Crystals that contain indium: calculated volume per atom, maximum zone-centre phonon frequency without LO shift and minimum optical phonon frequency

The volume per atom, maximum zone-centre phonon frequency without LO shift and minimum optical phonon frequency of 15 crystals that contain indium were calculated with PET-OMAD-S in UPET 0.3.1, and the results are collected in the following table.

```
crystal      structure  volume per atom (Å³)  max. phonon at Γ, no LO shift (cm⁻¹)  min. optical phonon at Γ (cm⁻¹)
Ga3In3Sb5As         Cm                30.377                                   231                            33.20
ScGaIn2N4         R-3m                11.433                                   601                            88.83
AgInTe2           R-3m                26.113                                   124                            54.89
AlIn2P3           Imm2                23.586                                   412                            64.99
AlInP2           P-4m2                22.765                                   408                            88.70
AlGa2In3As6         Cm                25.434                                   338                            40.45
YInN2             R-3m                13.356                                   547                           120.05
AlIn4Sb4As        P4mm                26.351                                   168                           −25.38
Ga2In3As5           Cm                25.939                                   244                            46.75
Sc3In2BN6         P3m1                10.668                                   670                          −552.58
Al2InCuO4        P-6m2                10.902                                   767                            55.03
VZn2InAs4          I-4                23.300                                   327                            56.05
Al3In3Sb5As         Pm                30.535                                   325                            30.02
YSc3InN5          I4mm                12.124                                   639                           103.09
Y2ScInN4            Cm                13.105                                   585                           111.97
```

Broadly speaking, the crystals with a larger volume per atom are those with a lower maximum zone-centre phonon frequency without LO shift, though the link is a tendency rather than a rule. One exception is Al3In3Sb5As compared with AgInTe2. Its volume per atom of 30.535 Å³ exceeds the 26.113 Å³ of AgInTe2, while its maximum zone-centre phonon frequency without LO shift of 325 cm⁻¹ is higher than the 124 cm⁻¹ of AgInTe2. The volume per atom is largest for Al3In3Sb5As, at 30.535 Å³, and smallest for Sc3In2BN6, at 10.668 Å³.

A reader working through the table will find that a few phonon frequencies are negative. Each of these represents an imaginary frequency, and so the corresponding structure is not stable in this form.